The entropy at 298 K, maximum zone-centre phonon frequency without LO shift and shear modulus given here for 12 crystals that contain aluminium are results of PBEsol calculations run in Quantum ESPRESSO 7.5.

\begin{tabular}{lrrrr}
\hline
crystal & structure & entropy at 298 K (J/(K·mol of atoms)) & max. phonon at Γ, no LO shift (cm⁻¹) & shear modulus (GPa) \\
\hline
TiAlN2 & P4/mmm & 13.2 & 598 & 194.00 \\
ScAlN2 & C2/m & 13.4 & 711 & 82.35 \\
AlGaO3 & R3c & 13.6 & 704 & 123.29 \\
Al2InN3 & P3m1 & 14.7 & 780 & 84.99 \\
Al2PN & R-3m & 20.4 & 483 & 55.41 \\
VAl & Cmmm & 22.7 & 337 & 83.52 \\
AlAs & wurtzite & 27.9 & 357 & 38.20 \\
Al3InAs4 & P-43m & 30.5 & 361 & 35.55 \\
Al2SbAs & P-4m2 & 30.6 & 356 & 33.51 \\
ScAlAg2 & Heusler & 37.5 & 239 & 32.55 \\
Al2CdTe4 & I-4 & 40.6 & 328 & 17.36 \\
YAlAg2 & Heusler & 41.8 & 202 & 20.80 \\
\hline
\end{tabular}

The highest maximum zone-centre phonon frequency without LO shift in the table belongs to Al2InN3, at 780 cm⁻¹, and the lowest to YAlAg2, at 202 cm⁻¹. Crystals with a higher maximum zone-centre phonon frequency without LO shift tend to have a lower entropy at 298 K. Compared with TiAlN2, Al2InN3 goes against the tendency. Its maximum zone-centre phonon frequency without LO shift is higher (780 cm⁻¹ against 598 cm⁻¹), but its entropy at 298 K is higher (14.7 J/(K·mol of atoms) against 13.2 J/(K·mol of atoms)). The 4 crystals that contain nitrogen have a mean maximum zone-centre phonon frequency without LO shift of 643 cm⁻¹. The others have a mean maximum zone-centre phonon frequency without LO shift of 360 cm⁻¹.